Below are Fermi velocity and formation energy for 6 crystals of two elements. Every value comes from rSCAN calculations done in GPAW.

| crystal | mean Fermi velocity (×10⁵ m/s) | formation energy (eV/atom) |
|---|---|---|
| TiSb (NiAs type) | 2.635 | −0.57 |
| SnC (rock salt) | 6.555 | 1.23 |
| CaMg3 (Fm-3m) | 6.753 | −0.05 |
| InC (rock salt) | 7.992 | 1.36 |
| WN (rock salt) | 8.326 | 0.25 |
| PdSn2 (fluorite) | 10.184 | −0.33 |

Knowing the formation energy of a crystal here says little about its Fermi velocity. The highest formation energy in the table belongs to InC (1.36 eV/atom), the lowest formation energy to TiSb (−0.57 eV/atom).